Below are distance to the site's neighbours and change in volume per atom for 12 phosphorus-doped crystals. The values were computed with r2SCAN, using the unnamed code.

\begin{tabular}{lrrrr}
\hline
crystal & crystal structure & defect & mean distance to neighbours (Å) & change in volume (\%) \\
\hline
Cu3SbSe4 & Pmn2\_1 & P-doped, cell of 32 atoms & 2.29 & -1.213 \\
Si2Ge2SnC & P3m1 & P-doped, −2\% biaxial strain in the (0001) plane, cell of 24 atoms & 2.29 & -0.176 \\
OsS2 & Pa-3 & P-doped, cell of 48 atoms & 2.32 & 0.284 \\
Ag2HgGeTe3S & Cm & P-doped, cell of 32 atoms & 2.38 & -0.646 \\
HfTa3C4 & Pm-3m & P-doped, cell of 32 atoms & 2.42 & 2.857 \\
BaHfN2 & P4/nmm & P-doped, cell of 32 atoms & 2.42 & 3.498 \\
Mo3Te4 & R-3 & P-doped, cell of 28 atoms & 2.43 & -1.406 \\
LaOs4As12 & Im-3 & P-doped, cell of 34 atoms & 2.45 & -0.651 \\
Si5GeSn2 & R3m & P-doped, cell of 48 atoms & 2.50 & 0.112 \\
Cd6SeS5 & P3m1 & P-doped, cell of 48 atoms & 2.52 & -0.521 \\
InTe & I4/mcm & P-doped, +1\% biaxial strain in the (001) plane, cell of 32 atoms & 2.58 & -0.864 \\
Zr2CS & P6\_3/mmc & P-doped, cell of 32 atoms & 2.67 & 0.200 \\
\hline
\end{tabular}

Of the crystals listed, P-doped BaHfN2 has the largest change in volume per atom and P-doped Mo3Te4 the smallest. The data show no clear dependence of distance to the site's neighbours on change in volume per atom. Mean change in volume per atom: -0.972 % for the 3 crystals that contain tellurium, 0.488 % for the rest.